### Films that contain yttrium, calculated ionisation energy and minimum direct gap

We calculated the ionisation energy and minimum direct gap of 9 films that contain yttrium with PBEsol, using Quantum ESPRESSO. The results are collected in the table.

| crystal | crystal structure | film | ionisation energy (eV) | minimum direct gap (eV) |
|---|---|---|---|---|
| YAlO3(11-20) | R-3c | 10.5 Å | 6.59 | 4.113 |
| Y2O3(100) | C2/m | 18.2 Å | 5.24 | 3.688 |
| Y2TeO6(10-11) | R-3 | 4.9 Å | 5.81 | 3.030 |
| YAl2N3(110) | Cmc2_1 | 10.0 Å | 3.79 | 2.059 |
| Y10Se2O13(100) | – | 11 Å, Se at the surface | 4.73 | 1.255 |
| YScIn2N4(11-20) | – | 7 Å, Y at the surface | 4.22 | 1.212 |
| YSc3InN5(010) | Imm2 | 4.6 Å | 3.77 | 1.026 |
| YSc2InN4(100) | I4/mmm | 9.3 Å | 3.75 | 0.931 |
| YGa2InN4(010) | – | 12 Å, Y at the surface | 3.04 | 0.718 |

- Of the crystals in the table, YAlO3(11-20) had the largest minimum direct gap (4.113 eV) and YGa2InN4(010) the smallest minimum direct gap (0.718 eV).
- As a tendency, a higher ionisation energy went with a larger minimum direct gap in this table.
- Comparing Y2TeO6(10-11) with Y2O3(100) gave an exception. Y2TeO6(10-11) had a higher ionisation energy, 5.81 eV against 5.24 eV, and still a minimum direct gap that was smaller, 3.030 eV against 3.688 eV.
- The 4 crystals that contain indium had a mean minimum direct gap of 0.972 eV, the others one of 2.829 eV.